**Density of states near the Fermi level, distance to the site's neighbours and change in volume per atom for point defects in crystals that contain vanadium**

Calculations with PBEsol in the unnamed plane-wave code supplied the density of states near the Fermi level, distance to the site's neighbours and change in volume per atom shown here for 16 point defects in crystals that contain vanadium.

| crystal | crystal structure | defect | DOS within 0.4 eV of the Fermi level (states/eV per atom) | mean distance to neighbours (Å) | change in volume (%) |
|---|---|---|---|---|---|
| HfVMo2 | P2/m | 12.5% Ta | 1.02 | 2.949 | 0.94 |
| Ta2V3Mn | R-3m | 25% Ti | 0.65 | 2.914 | -0.68 |
| TaV2MoSi4 | Pmm2 | 12.5% Zr | 0.62 | 2.835 | 2.40 |
| Ti3VSi4 | Pmmm | Zr-doped, cell of 32 atoms | 0.64 | 2.802 | 1.54 |
| V3Ir | Pm-3n | 12.5% Pt | 0.86 | 2.663 | 0.22 |
| V | bcc | 3.12% Ti | 1.61 | 2.623 | 0.66 |
| V3Pt | Pm-3n | Co-doped, cell of 32 atoms | 1.23 | 2.590 | -1.18 |
| ZrV2CN2 | P3m1 | 25% S | 0.61 | 2.582 | 8.87 |
| TaNbVN3 | P-6 | 5.56% S | 0.28 | 2.279 | 2.84 |
| V2W2MoC3N2 | Cm | 11.1% S | 0.20 | 2.259 | 2.81 |
| TiVC2 | P4/mmm | Sc-doped, cell of 32 atoms | 0.39 | 2.154 | 1.16 |
| VMoN2 | P-3m1 | C-doped, cell of 36 atoms | 0.42 | 2.104 | 0.28 |
| Mg2VO4 | spinel | As-doped, cell of 28 atoms | 0.29 | 2.101 | 5.65 |
| V3Al2WC2 | P3m1 | Mo-doped, cell of 32 atoms | 0.56 | 2.082 | 0.74 |
| VC | rock salt | 25% Ti | 0.48 | 2.079 | 3.07 |
| TiV3O8 | P2/m | 8.33% Sc | 0.41 | 2.064 | 1.33 |

Distance to the site's neighbours and density of states near the Fermi level tend to rise together here: where the distance to the site's neighbours is larger, the density of states near the Fermi level is usually higher too. Consider TaNbVN3 with 5.56% S and Mo-doped V3Al2WC2. Although the distance to the site's neighbours of TaNbVN3 with 5.56% S is larger (2.279 Å against 2.082 Å), its density of states near the Fermi level is lower: 0.28 states/eV per atom against 0.56 states/eV per atom. Similar distance to the site's neighbours need not mean similar density of states near the Fermi level: Co-doped V3Pt (2.590 Å, 1.23 states/eV per atom) and ZrV2CN2 with 25% S (2.582 Å, 0.61 states/eV per atom) show this.